# Table of outward shift of the neighbours, maximum shift of a host atom and defect formation energy for point defects in crystals that contain tungsten

This table covers 10 point defects in crystals that contain tungsten. For each, it gives the outward shift of the neighbours, maximum shift of a host atom and defect formation energy. We calculated them with PET-OMat-S in UPET 0.3.1.

```
crystal    crystal structure                                              defect  mean outward shift of neighbours (Å)  max. shift of a host atom (Å)  defect formation energy (eV)
TaWMoN3                 P3m1  N vacancy (next to 3 Ta and 3 W), cell of 23 atoms                                 -0.02                            0.1                          1.93
WSiGe                   I4mm                  W-on-Ge antisite, cell of 27 atoms                                 -0.01                            0.0                          1.82
TaCo6W                 P-6m2   Ta-on-Co antisite (site 2 of 2), cell of 24 atoms                                  0.06                            0.2                          1.53
ZrHf2W3N6                P-6           W vacancy (6-fold site), cell of 35 atoms                                  0.14                            0.2                          1.52
NbW2CN2                   C2                  W-on-Nb antisite, cell of 24 atoms                                 -0.03                            0.0                          1.46
WP                   WC type                         W vacancy, cell of 35 atoms                                 -0.06                            0.1                          1.27
TaWMoP3                 P3m1                  W-on-Ta antisite, cell of 24 atoms                                 -0.02                            0.0                          0.96
WN                   WC type                         N vacancy, cell of 35 atoms                                 -0.04                            0.1                          0.03
CrW2MoN4                P3m1                 Cr-on-Mo antisite, cell of 32 atoms                                 -0.03                            0.1                         -0.10
W3MoB8                  P3m1           B vacancy (site 8 of 8), cell of 47 atoms                                 -0.05                            0.1                         -0.41
```

The outward shift of the neighbours tends to follow the defect formation energy. When the defect formation energy is higher, the outward shift of the neighbours is mostly larger. The N vacancy in TaWMoN3 and the W vacancy in ZrHf2W3N6 break the pattern. The defect formation energy is 1.93 eV for the N vacancy in TaWMoN3 and 1.52 eV for the W vacancy in ZrHf2W3N6. The outward shift of the neighbours is -0.02 Å for the N vacancy in TaWMoN3 and 0.14 Å for the W vacancy in ZrHf2W3N6, so that of the N vacancy in TaWMoN3 is smaller. The W vacancy in ZrHf2W3N6 has the largest outward shift of the neighbours in the table, 0.14 Å. The W vacancy in WP has the smallest, -0.06 Å.

The energies are for neutral defects. Atoms are taken from or given to the pure elements.